**Calculated density, density of states near the Fermi level and lattice parameter a of crystals of space group P-6m2 that contain tellurium**

For 7 crystals of space group P-6m2 that contain tellurium, density, density of states near the Fermi level and lattice parameter a were calculated with LDA, using CP2K 2026.2.

```
crystal  density (g/cm³)  DOS within 0.2 eV of the Fermi level (states/eV per atom)  a (Å)
MoSnTe4            7.370                                                      0.352  3.584
VBiTe4             7.787                                                      0.621  3.633
ZrMoTe4            7.232                                                      0.335  3.661
BiSbTe4            7.438                                                      0.726  4.103
YSbTe4             6.306                                                      0.576  4.219
Ti2P4Te            3.511                                                      0.502  4.307
LaSbTe4            6.337                                                      0.606  4.374
```

Where the density is higher, the lattice parameter a is usually smaller. VBiTe4 does not fit this trend. Its density is higher than that of MoSnTe4 (7.787 g/cm³ against 7.370 g/cm³), yet its lattice parameter a is larger (3.633 Å against 3.584 Å). The lattice parameter a is largest for LaSbTe4, at 4.374 Å, and smallest for MoSnTe4, at 3.584 Å. The 3 crystals that contain antimony have a mean lattice parameter a of 4.232 Å, the others one of 3.796 Å.